### Electron–phonon coupling constant and product of resistivity and mean free path for a set of crystals that contain osmium

In the table below are the electron–phonon coupling constant and product of resistivity and mean free path of 7 crystals that contain osmium. These values were not taken from elsewhere but calculated by us with PBEsol in the unnamed plane-wave code. We list the mean atomic mass only for reference, since it follows from the chemical formula and not from the calculations.

```
crystal  structure  mean atomic mass (u)  electron–phonon coupling λ  resistivity × mean free path (×10⁻¹⁶ Ω m²)
OsB2      P6_3/mmc                    71                         0.6                                       14.83
OsB2          Pmmn                    71                         0.5                                       15.20
YOs2Si2     I4/mmm                   105                         0.3                                       11.15
Al3Os2      I4/mmm                    92                         0.2                                       14.98
ZrOs     CsCl type                   141                         0.1                                       16.75
TiOs     CsCl type                   119                         0.1                                       18.18
HfOs     CsCl type                   184                         0.1                                       22.39
```

As the electron–phonon coupling constant becomes larger, the mean atomic mass generally becomes lower, though a few crystals may depart from this pattern. Against this trend, YOs2Si2 combines a larger electron–phonon coupling constant than Al3Os2 (0.3 versus 0.2) with a mean atomic mass that is higher (105 u versus 92 u).